### Table of minimum direct gaps for crystals that contain oxygen

In this experiment 13 crystals that contain oxygen were calculated with LDA (VWN) in FLEUR, and their minimum direct gaps are set out below. The crystal structures had been relaxed beforehand with PBE. The column of mean atomic mass derives from the formula alone, not from the calculations.

```
crystal    structure  minimum direct gap (eV)  mean atomic mass (u)
SrHfAl2O6        R32                     3.55                  41.6
Y2O3           P-3m1                     4.28                  45.2
BaO2          I4/mmm                     2.13                  56.4
SrTiO3        I4/mcm                     1.83                  36.7
Ba2Ta2O7       Fd-3m                     1.10                  68.1
In2O3           R-3c                     0.91                  55.5
Ca2Ta2O7       Fd-3m                     2.29                  50.4
ZrHfO4        P2_1/m                     4.24                  55.6
Sr2ZrTiO6     P4/mmm                     2.02                  41.0
ZrSnPb2O6     P4/mmm                     2.32                  72.0
BaSrHf2O6     P4/mmm                     3.70                  67.8
Li2TaSbO6        R-3                     3.21                  41.3
In2O3           Pbcn                     0.67                  55.5
```

No crystal in the table exceeds Y2O3 in minimum direct gap (4.28 eV), and none falls below In2O3 (Pbcn) (0.67 eV). The mean atomic mass and the minimum direct gap show no evident connection here.

Averaged over the 3 crystals that contain hafnium, the minimum direct gap is 3.83 eV, against 2.08 eV for the others. For In2O3 (R-3c) and ZrHfO4 the mean atomic mass is nearly equal (55.5 u, 55.6 u), while the minimum direct gap differs markedly (0.91 eV, 4.24 eV).